### Table of ionisation energy and electron affinity for films that contain oxygen

This page collects calculated ionisation energy and electron affinity for 12 films that contain oxygen. The calculations were carried out in SIESTA at the PBE+U level. The crystal structures had been relaxed with PBEsol before these calculations.

| crystal | crystal structure | film | ionisation energy (eV) | electron affinity (eV) |
|---|---|---|---|---|
| V2O5(010) | Pmmn | 5.8 Å | 6.34 | 4.6 |
| ScIn2Cu3O6(010) | C2/m | 9.8 Å | 4.49 | 3.6 |
| AlCoO3(11-20) | R-3 | 9.6 Å | 6.26 | 5.6 |
| Ca3MnO4(010) | C2/m | 8.3 Å | 2.06 | 0.9 |
| Cs2NiO2(110) | I4/mmm | 9.2 Å | 3.64 | 1.2 |
| Sr2ZrTiO6(100) | I4/m | 8.4 Å | 5.81 | 2.6 |
| NaCoO2(11-20) | R-3m | 4.3 Å | 3.32 | 3.2 |
| TiGeO4(010) | Cmmm | 9.6 Å | 7.28 | 6.2 |
| LiCoO2(11-20) | P6_3mc | 4.2 Å | 4.62 | 4.6 |
| TiO2(010) | Pbca | 4.6 Å | 8.02 | 4.2 |
| Sr2HfTiO6(100) | I4/m | 11.2 Å | 5.97 | 2.7 |
| HfTiO4(001) | C2/m | 14.5 Å | 6.70 | 3.4 |

The ionisation energy of TiO2(010), 8.02 eV, is the highest value in the table. At the other end, 2.06 eV is obtained for Ca3MnO4(010). When the crystals are compared by ionisation energy, those with the higher values are mostly found to have a larger electron affinity too.

An exception is found for HfTiO4(001) and LiCoO2(11-20): the ionisation energy of HfTiO4(001) is higher (6.70 eV against 4.62 eV), yet its electron affinity is smaller (3.4 eV against 4.6 eV). Averaged over the 5 crystals that contain titanium, the ionisation energy is 6.76 eV. For the remaining crystals, the average is 4.39 eV.